**Mean nearest-neighbour distance and surface energy across films with (010) faces**

So what we're looking at is mean nearest-neighbour distance and surface energy for 10 films with (010) faces, all calculated with MACE-MPA-0 in MACE 0.3.16.

| crystal | crystal structure | film | mean nearest-neighbour distance (Å) | surface energy (J/m²) |
|---|---|---|---|---|
| Ta2WCN2(010) | Amm2 | 13.2 Å | 2.15 | 2.366 |
| Zr3Ru2MoSi3(010) | Amm2 | 11.8 Å | 2.57 | 2.318 |
| CoWP(010) | Pnma | 3.7 Å | 2.31 | 2.233 |
| ZrHfSi2(010) | Pmc2_1 | 5.3 Å | 2.54 | 2.216 |
| TiSi2(010) | Fddd | 12.3 Å | 2.54 | 2.004 |
| Ni2Pd4Si3(010) | Amm2 | 10.6 Å | 2.36 | 1.689 |
| LaLuO3(010) | P2_1/m | 5.6 Å | 2.18 | 1.229 |
| SiGeO4(010) | Cmmm | 6.1 Å | 1.80 | 0.807 |
| Ni3Te2(010) | P2_1/m | 7.6 Å | 2.47 | 0.743 |
| Ga3AlAs4(010) | Cm | 9.9 Å | 2.46 | 0.544 |

The mean nearest-neighbour distance spans from 1.80 Å for SiGeO4(010) up to 2.57 Å for Zr3Ru2MoSi3(010). Knowing the mean nearest-neighbour distance of a crystal in this table doesn't really tell you much about its surface energy. So two crystals can match in mean nearest-neighbour distance and still differ in surface energy: Ta2WCN2(010) and LaLuO3(010) have 2.15 Å and 2.18 Å, but 2.366 J/m² and 1.229 J/m².